Listed here are the formation energy and mean nearest-neighbour distance of 9 crystals of space group Cm. All values were obtained from PET-OMat-S calculations run in UPET.

| crystal | formation energy (eV/atom) | mean nearest-neighbour distance (Å) |
|---|---|---|
| Ge3Sn5 | 0.0420 | 2.673 |
| ScAl4InN6 | −1.2360 | 1.943 |
| Si10GePb | 0.1267 | 2.396 |
| Sc2AlIn2BN6 | −0.8475 | 1.863 |
| Si2Ge3 | 0.0174 | 2.414 |
| CoNi2RhRu | 0.0817 | 2.532 |
| Mo3Si3C5 | 0.4003 | 1.917 |
| W2SiGe3 | 0.3256 | 2.456 |
| Si3GeSnC3 | 0.4471 | 1.991 |

In terms of mean nearest-neighbour distance, Ge3Sn5 comes out on top with 2.673 Å, and Sc2AlIn2BN6 at the bottom with 1.863 Å. When formation energy is compared with mean nearest-neighbour distance, no clear pattern is found for these crystals.